## Table of computed band gap and electron affinity for films with (010) faces

Calculations with PBEsol in GPAW 26.7.0 provided the band gap and electron affinity of the 10 films with (010) faces collected in the following table. The crystal structures used in these calculations had previously been relaxed with PBE.

\begin{tabular}{lrrrr}
\hline
crystal & crystal structure & film & band gap (eV) & electron affinity (eV) \\
\hline
GeO2(010) & Pbcn & 5.4 Å & 1.51 & 6.24 \\
SnSiO4(010) & Cmmm & 13.0 Å & 1.38 & 5.95 \\
MgV2O6(010) & C2/m & 5.2 Å & 2.40 & 5.24 \\
Ta2O5(010) & Cmmm & 13.1 Å & 0.70 & 4.99 \\
SiGe2Sn3C6(010) & Cm & 15.3 Å & 0.45 & 4.61 \\
CaV2O6(010) & C2/m & 7.3 Å & 2.81 & 4.41 \\
Al2GaAsP2(010) & Imm2 & 17.8 Å & 0.93 & 4.39 \\
Al2GaInP4(010) & Cm & 9.9 Å & 1.07 & 4.38 \\
ZnCdHgTe3(010) & – & 9 Å, Te at the surface & 1.09 & 4.04 \\
Na2Te(010) & Pnma & 9.6 Å & 1.64 & 2.60 \\
\hline
\end{tabular}

The band gap does not follow the electron affinity in any recognizable way across the crystals listed. The values of the band gap span the interval between 0.45 eV, found for SiGe2Sn3C6(010), and 2.81 eV, found for CaV2O6(010).